**Outward shift of the neighbours, defect formation energy and maximum shift of a host atom of point defects in crystals that contain silver**

The following table gives calculated outward shift of the neighbours, defect formation energy and maximum shift of a host atom for 6 point defects in crystals that contain silver. The calculations used PET-OMat-S+D3(BJ) and were carried out in UPET.

```
crystal     crystal structure                                      defect  mean outward shift of neighbours (Å)  defect formation energy (eV)  max. shift of a host atom (Å)
MgAg2GeTe4              I-42m         Mg-on-Ge antisite, cell of 32 atoms                                  0.10                        −0.783                           0.27
AgBr                rock salt                Br vacancy, cell of 31 atoms                                 −0.83                         0.740                           0.83
LiAgAu2I8                 P-1  Au vacancy (site 2 of 2), cell of 23 atoms                                 −0.10                         0.981                           0.96
AgHgAsS3                   Cc                Hg vacancy, cell of 35 atoms                                 −0.11                         1.500                           0.30
AgGaS2                  I-42d         Ag-on-Ga antisite, cell of 32 atoms                                  0.15                         2.883                           0.15
GaInAg2S4                 I-4         Ag-on-Ga antisite, cell of 32 atoms                                  0.15                         2.902                           0.18
```

Sorting by outward shift of the neighbours and by maximum shift of a host atom gives broadly opposite orders, since crystals with a larger outward shift of the neighbours tend to have a smaller maximum shift of a host atom. When the Au vacancy in LiAgAu2I8 and the Br vacancy in AgBr are compared, the tendency is reversed: the Au vacancy in LiAgAu2I8 has the larger outward shift of the neighbours, −0.10 Å against −0.83 Å, yet its maximum shift of a host atom is larger, 0.96 Å against 0.83 Å. The mean outward shift of the neighbours is 0.06 Å among the 3 crystals that contain sulfur and −0.28 Å among those that do not. The defects are neutral, and their energies are for atoms exchanged with the pure elements.